# Calculated values of mean nearest-neighbour distance and density of states near the Fermi level for films with (10-10) faces

Here I collect 10 films with (10-10) faces and give their mean nearest-neighbour distance and density of states near the Fermi level, each calculated with r2SCAN using the unnamed code.

<table>
<tr><th>crystal</th><th>crystal structure</th><th>film</th><th>mean nearest-neighbour distance (Å)</th><th>DOS within 0.2 eV of the Fermi level (states/eV per atom)</th></tr>
<tr><td>ThRh2(10-10)</td><td>P6_3/mmc</td><td>12.1 Å</td><td>2.68</td><td>0.6</td></tr>
<tr><td>Zr3Ti3SiGe2(10-10)</td><td>P-62m</td><td>6.1 Å</td><td>2.64</td><td>1.2</td></tr>
<tr><td>PtRh(10-10)</td><td>R-3m</td><td>5.5 Å</td><td>2.62</td><td>1.7</td></tr>
<tr><td>HfCr2(10-10)</td><td>P6_3/mmc</td><td>13.0 Å</td><td>2.53</td><td>0.9</td></tr>
<tr><td>HfGaNi(10-10)</td><td>P-62m</td><td>5.9 Å</td><td>2.52</td><td>0.9</td></tr>
<tr><td>ZrN(10-10)</td><td>NiAs type</td><td>8.3 Å</td><td>2.24</td><td>0.4</td></tr>
<tr><td>Ta5Nb10C6N9(10-10)</td><td>–</td><td>7 Å, C at the surface</td><td>2.15</td><td>0.5</td></tr>
<tr><td>Cr2Ag3AuO4(10-10)</td><td>–</td><td>10 Å, Au at the surface</td><td>2.04</td><td>0.2</td></tr>
<tr><td>Ta2NbC3(10-10)</td><td>P-3m1</td><td>5.5 Å</td><td>2.04</td><td>0.3</td></tr>
<tr><td>NaCr2Ag3O4(10-10)</td><td>–</td><td>10 Å, Na at the surface</td><td>2.04</td><td>0.3</td></tr>
</table>

A higher density of states near the Fermi level usually goes with a larger mean nearest-neighbour distance here. PtRh(10-10) and ThRh2(10-10) go against this: with 1.7 states/eV per atom against 0.6 states/eV per atom, PtRh(10-10) has the higher density of states near the Fermi level, while its mean nearest-neighbour distance (2.62 Å) is smaller than that of ThRh2(10-10) (2.68 Å).